Lattice parameter a and density computed for crystals with the Heusler structure

For 10 crystals with the Heusler structure, lattice parameter a and density were calculated with PBEsol using GPAW 26.7.0. The results are given below. The mean atomic mass is not a calculated result. It follows directly from the chemical formula.

```
crystal  mean atomic mass (u)   a (Å)  density (g/cm³)
LaMg2Ag                    74  7.1583              5.3
CaLaCd2                   101  7.6347              6.0
CaZn2Ag                    70  6.6443              6.3
LiIn2Bi                   111  7.4642              7.1
Li2AgBi                    83  6.6218              7.6
TiZn2Ni                    59  5.9153              7.6
V2AlRe                     79  6.0246              9.6
TaAlFe2                    80  5.8624             10.5
TiCo2Hg                    92  5.9835             11.4
FePd2Pt                   116  6.1302             13.4
```

The largest value of lattice parameter a is found for CaLaCd2, the smallest for TaAlFe2. The two values are 7.6347 Å and 5.8624 Å. Lattice parameter a and density tend to move in opposite directions in this table.

The tendency does not hold for FePd2Pt compared with TiZn2Ni. Although the lattice parameter a of FePd2Pt is larger (6.1302 Å against 5.9153 Å), its density, 13.4 g/cm³, is higher than the 7.6 g/cm³ of TiZn2Ni. The lattice parameter a is almost equal for TiZn2Ni (5.9153 Å) and TiCo2Hg (5.9835 Å). The density, however, differs clearly: 7.6 g/cm³ against 11.4 g/cm³.